Here we look at 7 point defects in crystals that contain carbon. For each one, PBE calculations in Quantum ESPRESSO gave the maximum atomic spin moment and maximum gap near the Fermi level shown in the table.

```
crystal,crystal structure,defect,max. spin moment of an atom (μB),max. gap near the Fermi level (eV)
CO2,P4_12_12,"C vacancy, cell of 23 atoms",0.5,6.1
SiCO4,C222_1,12.5% N,0.4,4.7
TiSiC2,R3m,"Nb-doped, cell of 28 atoms",0.1,1.2
Si4GeC5,Cm,"C vacancy (site 3 of 5), cell of 29 atoms",0.1,1.2
SiSnC2,P-4m2,"Si vacancy, cell of 31 atoms",0.2,0.8
CoCO3,R-3c,"C interstitial, cell of 41 atoms",2.3,0.6
C,–,"F-doped, sheet, cell of 32 atoms",0.1,0.5
```

Sorting by maximum gap near the Fermi level does not sort the crystals by maximum atomic spin moment in any clear way, so the two seem unrelated in this table. The C vacancy in CO2 has the largest maximum gap near the Fermi level, 6.1 eV, and F-doped C the smallest, 0.5 eV. Mean maximum gap near the Fermi level: 3.8 eV for the 3 crystals that contain oxygen, 0.9 eV for all others.